This table brings together 7 crystals that contain selenium and their density and volume per atom. The numbers come from r2SCAN+D4 calculations run in the unnamed plane-wave code. Keep in mind that the mean atomic mass column is taken from the formula, not from the calculations.

```
crystal            density (g/cm³)  volume per atom (Å³)  mean atomic mass (u)
PbSe (rock salt)               8.2                 29.10                143.09
PbSe (Cmcm)                    8.2                 28.82                143.09
PtSe2 (CdI2 type)              9.2                 21.23                117.67
WSe2 (R3m)                     9.1                 20.71                113.93
SnSe (rock salt)               6.1                 26.69                 98.84
SnSe2 (CdI2 type)              5.8                 26.59                 92.22
SiSe (WC type)                 4.4                 20.02                 53.53
```

The density and the mean atomic mass mostly go up together in this table: a higher density usually comes with a higher mean atomic mass. Not all crystals follow this pattern. The density is higher for PtSe2 (9.2 g/cm³) than for PbSe (rock salt) (8.2 g/cm³), whereas the mean atomic mass of PtSe2 (117.67 u) is lower than that of PbSe (rock salt) (143.09 u). Why is PbSe (rock salt) less dense than PtSe2 when its atoms are heavier? They take up more room, with a volume per atom of 29.10 Å³ against 21.23 Å³. Density is the mean atomic mass divided by the volume per atom, and the difference in volume outweighs the difference in mass.